### Table of band gap and lattice parameter a for crystals of space group I4/mmm that contain tellurium

The table lists the band gap and lattice parameter a of 7 crystals of space group I4/mmm that contain tellurium, calculated with PBE in Quantum ESPRESSO.

| crystal | band gap (eV) | a (Å) |
|---|---|---|
| La2TeO2 | 2.03 | 4.134 |
| Y2TeO2 | 1.05 | 3.936 |
| Ge2SnTe3 | 0.16 | 4.357 |
| Sn4PbTe5 | 0.15 | 4.549 |
| Bi2TeO2 | 0.00 | 4.025 |
| Zn5Te4S | 0.00 | 3.907 |
| Sn5Te4S | 0.00 | 4.466 |

Sn4PbTe5 has the largest lattice parameter a in the table, 4.549 Å, and Zn5Te4S the smallest lattice parameter a, 3.907 Å. No clear trend connects lattice parameter a with band gap in this table. The 3 crystals that contain tin have a mean lattice parameter a of 4.457 Å, the others one of 4.001 Å.

As usual for PBE, the calculated band gaps are likely smaller than measured.